Using r2SCAN as implemented in VASP, we obtain the net spin moments per atom of 18 crystals of four elements, shown in the table. We use crystal structures that were previously relaxed with PBEsol. The calculations do not produce the mean atomic mass, which follows from the chemical formula.

| crystal | net moment per atom (μB) | mean atomic mass (u) |
|---|---|---|
| VAuSeO (Pmm2) | 0.339 | 85.7 |
| MnFe3NiPt (P4mm) | 2.080 | 79.4 |
| HfCoNiSi2 (I-4m2) | 0.219 | 70.5 |
| HfCoNiSi2 (P4_2/mmc) | 0.224 | 70.5 |
| Fe2Co3Ni6Pt (Pm) | 1.320 | 69.6 |
| Al6CoPtRh4 (P4/mmm) | 0.035 | 69.0 |
| ScRuBi2O6 (P4/mmm) | 0.129 | 66.0 |
| Fe2Co2NiRu (I4mm) | 1.602 | 64.9 |
| Ba2TiMoS6 (P-3m1) | 0.077 | 61.1 |
| Mn2AlGaGe2 (P4mm) | 0.769 | 58.6 |
| Ba2ZrMoO6 (Fm-3m) | 0.000 | 55.8 |
| Fe3NiAsP (Pmn2_1) | 0.766 | 55.4 |
| NbVIr2O8 (Pm) | 0.110 | 54.7 |
| Fe2RuBiO6 (R3) | 0.099 | 51.8 |
| Sr2RuSnO6 (I4/m) | 0.200 | 49.1 |
| Zr2TiTaO8 (C2/m) | 0.083 | 44.9 |
| AlFe2BiO6 (C2/m) | 0.602 | 44.4 |
| Al2FeRuO6 (R3) | 0.409 | 30.7 |

MnFe3NiPt has the largest net spin moment per atom in the table (2.080 μB), and Ba2ZrMoO6 has the smallest net spin moment per atom (0.000 μB). Knowing the net spin moment per atom of a crystal here says little about its mean atomic mass.